The table below lists the volume per atom, maximum zone-centre phonon frequency without LO shift and minimum optical phonon frequency of 7 crystals that contain scandium. I calculated all values with PBE in GPAW.

```
crystal        structure  volume per atom (Å³)  max. phonon at Γ, no LO shift (cm⁻¹)  min. optical phonon at Γ (cm⁻¹)
Sc2TeO2           I4/mmm                  16.4                                543.36                            48.82
MgSc2Tl          Heusler                  22.8                                240.24                           124.11
YScGaN3             P3m1                  11.9                                604.97                           100.65
ScNiBi      half-Heusler                  20.3                                213.02                           171.98
ScInSn      half-Heusler                  27.7                                154.52                            98.07
ScCu2             I4/mmm                  15.3                                251.60                           150.66
ScTaPd2Sn2           R3m                  20.9                                218.93                            81.00
```

On the whole, the maximum zone-centre phonon frequency without LO shift is lower where the volume per atom is larger, though not in every case. MgSc2Tl and ScNiBi go against this: with 22.8 Å³ against 20.3 Å³, MgSc2Tl has the larger volume per atom, while its maximum zone-centre phonon frequency without LO shift (240.24 cm⁻¹) is higher than that of ScNiBi (213.02 cm⁻¹). Of all the crystals here, ScInSn has the largest volume per atom (27.7 Å³), while YScGaN3 has the smallest (11.9 Å³). The volumes here come from PBE, which usually makes them slightly larger than measured and the densities slightly too low.